Calculated values of mean nearest-neighbour distance and density follow for 15 crystals that contain nitrogen. Method: SevenNet-l3i5. Program: SevenNet. The mean atomic mass is not a calculated result. It follows from the formula.

| crystal | structure | mean atomic mass (u) | mean nearest-neighbour distance (Å) | density (g/cm³) |
|---|---|---|---|---|
| PNO | I2_12_12_1 | 20.3 | 1.585 | 2.611 |
| Ca3GeN | Pm-3m | 41.4 | 2.612 | 3.058 |
| ScAlN2 | Pmn2_1 | 25.0 | 1.949 | 3.414 |
| BN | wurtzite | 12.4 | 1.567 | 3.454 |
| Al2GaN3 | Cm | 27.6 | 1.911 | 4.177 |
| AlInSbN | R3m | 69.4 | 2.170 | 5.172 |
| InAlN2 | Cm | 42.5 | 1.978 | 5.360 |
| GaInBN3 | P3m1 | 39.6 | 1.791 | 5.864 |
| YScIn2N4 | I4/mmm | 52.4 | 2.316 | 6.616 |
| Nb2AlCN2 | I4mm | 42.1 | 2.077 | 6.668 |
| Zr2CN | P4/mmm | 52.1 | 2.333 | 6.773 |
| GaInN2 | P4/mmm | 53.1 | 2.260 | 7.575 |
| HfTi3N4 | P4/mmm | 47.3 | 2.118 | 7.677 |
| ZrHfCN | P2_1/m | 73.9 | 2.297 | 9.877 |
| HfCr2WN4 | P3m1 | 65.3 | 2.105 | 11.056 |

Crystals with a larger mean nearest-neighbour distance mostly have a higher mean atomic mass as well. Compare Ca3GeN and HfCr2WN4. Mean nearest-neighbour distance: 2.612 Å and 2.105 Å. Mean atomic mass: 41.4 u and 65.3 u. So Ca3GeN has the larger mean nearest-neighbour distance but the lower mean atomic mass. The mean nearest-neighbour distance ranges from 1.567 Å for BN to 2.612 Å for Ca3GeN.